This table gives surface energy, density of states near the Fermi level and mean nearest-neighbour distance for 7 films with (11-20) faces that contain germanium. They were computed in GPAW 26.7.0 at the LDA level.

```
crystal          crystal structure   film  surface energy (J/m²)  DOS within 0.2 eV of the Fermi level (states/eV per atom)  mean nearest-neighbour distance (Å)
Co2NiGe2(11-20)               P3m1  7.7 Å                  1.865                                                      1.066                                2.314
LuAuGe(11-20)               P6_3mc  4.3 Å                  1.500                                                      0.442                                2.712
Ge3C(11-20)                    R3m  5.4 Å                  0.911                                                      0.437                                2.073
SrLaGe4(11-20)              P6/mmm  4.4 Å                  0.805                                                      0.423                                2.744
Si3Ge2C(11-20)                P3m1  5.4 Å                  0.909                                                      0.412                                2.138
Si2Ge5C(11-20)                P3m1  5.6 Å                  0.908                                                      0.304                                2.206
Si2GeC(11-20)                 P3m1  5.1 Å                  0.817                                                      0.264                                2.045
```

A higher surface energy is, as a rule, accompanied by a higher density of states near the Fermi level. Si2Ge5C(11-20) and SrLaGe4(11-20) go against this tendency. The surface energy of Si2Ge5C(11-20) is higher (0.908 J/m² against 0.805 J/m²), yet its density of states near the Fermi level is lower: 0.304 states/eV per atom against 0.423 states/eV per atom. Splitting the table gives a mean density of states near the Fermi level of 0.354 states/eV per atom for the 4 crystals that contain carbon and 0.644 states/eV per atom for all others.